# Table of elastic constant C12, elastic constant C33, longitudinal speed of sound and shear modulus for crystals of space group P4/mmm

Using UPET and PET-OMat-S, we calculated the elastic constant C12, elastic constant C33, longitudinal speed of sound and shear modulus for 7 crystals of space group P4/mmm, and the table shows the results.

```
crystal	C12 (GPa)	C33 (GPa)	longitudinal speed of sound (km/s)	shear modulus (GPa)
ZnPbS2	47	114.17	3.835	28.8
Ta2Cu	154	209.67	4.053	37.2
TaAlCu2	122	175.78	4.889	64.4
ZnAl3Pt12	175	267.91	4.184	70.0
Fe3Pd2Pt	38	252.85	4.763	79.7
Al6Ni3PtRu2	137	272.45	5.990	81.8
FePt	102	331.21	5.262	144.6
```

ZnAl3Pt12 has the highest elastic constant C12 in the table, at 175 GPa, and Fe3Pd2Pt the lowest, at 38 GPa. In this table, elastic constant C33 and elastic constant C12 show no clear connection. Averaged over the 3 crystals that contain aluminium, the elastic constant C12 is 145 GPa. Averaged over all the others, it is 85 GPa.